## Crystals that contain phosphorus: calculated elastic constant C13, bulk modulus and elastic constant C44

Listed below are the elastic constant C13, bulk modulus and elastic constant C44 of 20 crystals that contain phosphorus, as calculated using PET-OMAD-S and the UPET 0.3.1 code.

| crystal | C13 (GPa) | bulk modulus (GPa) | C44 (GPa) |
|---|---|---|---|
| K4HgP2 (R-3m) | 8.9 | 17.5 | 5.2 |
| CsSn2PCl6 (P4/mmm) | 11.9 | 26.5 | 4.3 |
| NaSrP (P-62m) | 20.8 | 38.1 | 31.7 |
| Ga3InBi3P (R3m) | 29.5 | 44.8 | 16.4 |
| ZnSnAsP (R3m) | 34.5 | 62.1 | 26.9 |
| ScGaAsP (R3m) | 48.8 | 64.3 | 1.5 |
| Al3In2As2P3 (R3m) | 38.4 | 69.1 | 28.6 |
| AlGa3SbP3 (R3m) | 35.3 | 70.2 | 34.6 |
| Ga5AsP4 (I-4m2) | 55.4 | 75.1 | 57.0 |
| AlGa2InP4 (P-4m2) | 58.3 | 75.2 | 49.5 |
| AlGa2InP4 (I-42m) | 59.0 | 75.7 | 50.1 |
| Al5As2P3 (I-4m2) | 58.8 | 76.8 | 52.1 |
| Al4P2S3 (P-6m2) | 31.3 | 84.9 | 6.0 |
| GaBSbP (P3m1) | 26.3 | 87.1 | 46.9 |
| Ga4AsPN2 (P-42m) | 72.4 | 110.4 | 74.0 |
| Al2B6AsP7 (P3m1) | 81.4 | 125.5 | 65.7 |
| NaPN2 (I-42d) | 102.8 | 136.3 | 116.4 |
| TaNbP2 (P-6) | 107.2 | 143.6 | 81.6 |
| Zr3PC (R3c) | 99.4 | 146.8 | 90.4 |
| MoP (WC type) | 185.7 | 218.0 | 161.2 |

Of all entries, MoP shows the highest bulk modulus, 218.0 GPa, and K4HgP2 the lowest, 17.5 GPa. For most of the crystals, a higher bulk modulus goes together with a higher elastic constant C44. An exception is Al4P2S3: its bulk modulus (84.9 GPa) is higher than that of AlGa3SbP3 (70.2 GPa), yet its elastic constant C44 (6.0 GPa) is lower than that of AlGa3SbP3 (34.6 GPa). The trend is also broken by GaBSbP relative to Ga5AsP4: despite a higher bulk modulus (87.1 GPa versus 75.1 GPa), GaBSbP shows an elastic constant C44 of 46.9 GPa, which is lower than the 57.0 GPa of Ga5AsP4.